## Films that contain titanium compared by surface energy and density of states near the Fermi level

Calculated values of surface energy and density of states near the Fermi level are tabulated for 13 films that contain titanium. The method is PBEsol and the program FLEUR.

| crystal | crystal structure | film | surface energy (J/m²) | DOS within 0.2 eV of the Fermi level (states/eV per atom) |
|---|---|---|---|---|
| MgTi(110) | CsCl type | 14.1 Å | 1.173 | 1.39 |
| Ti2W3(100) | C2/m | 6.4 Å | 3.571 | 1.24 |
| Ti2HgSn(110) | Pmmm | 9.7 Å | 1.247 | 1.10 |
| Ti2C(11-20) | R-3m | 7.6 Å | 3.193 | 1.02 |
| TiAl(11-20) | WC type | 8.5 Å | 1.687 | 0.90 |
| TiAl3(100) | I4/mmm | 5.7 Å | 1.987 | 0.84 |
| TiTaRu2(110) | P4/mmm | 4.3 Å | 2.481 | 0.79 |
| TiSi(100) | Cmmm | 7.3 Å | 1.757 | 0.73 |
| TiSi2(001) | Fddd | 12.8 Å | 2.138 | 0.56 |
| HfTiN2(110) | P4/mmm | 8.8 Å | 1.546 | 0.50 |
| TiN(110) | rock salt | 10.4 Å | 3.006 | 0.45 |
| TiPt3(111) | Cu3Au type | 13.5 Å | 1.974 | 0.40 |
| TiC(001) | rock salt | 12.9 Å | 1.893 | 0.14 |

The density of states near the Fermi level does not follow the surface energy in any evident way in these data. The extremes of density of states near the Fermi level are MgTi(110) with 1.39 states/eV per atom and TiC(001) with 0.14 states/eV per atom.